**Calculated lattice parameter a, band gap and density for crystals of space group R-3 that contain tin**

The table lists lattice parameter a, band gap and density for 7 crystals of space group R-3 that contain tin, calculated with PBEsol in SIESTA 5.4.2.

```
crystal   a (Å)  band gap (eV)  density (g/cm³)
Li8SnO6   5.505          3.693            3.329
ZnSnO3    5.352          1.224            6.676
SiSn3O8   6.956          0.864            6.851
Cu5AgSn6  7.209          0.000            8.260
FeCu5Sn6  7.067          0.000            8.273
NiCu5Sn6  7.052          0.000            8.367
CoCu5Sn6  7.027          0.000            8.398
```

There is a tendency for the lattice parameter a to be smaller in crystals whose band gap is larger. Compare Li8SnO6 with ZnSnO3. With 3.693 eV, Li8SnO6 has a larger band gap than ZnSnO3 (1.224 eV), and still its lattice parameter a of 5.505 Å is larger than that of ZnSnO3, which is 5.352 Å. No crystal here exceeds the lattice parameter a of Cu5AgSn6, which is 7.209 Å, and none falls below that of ZnSnO3, which is 5.352 Å.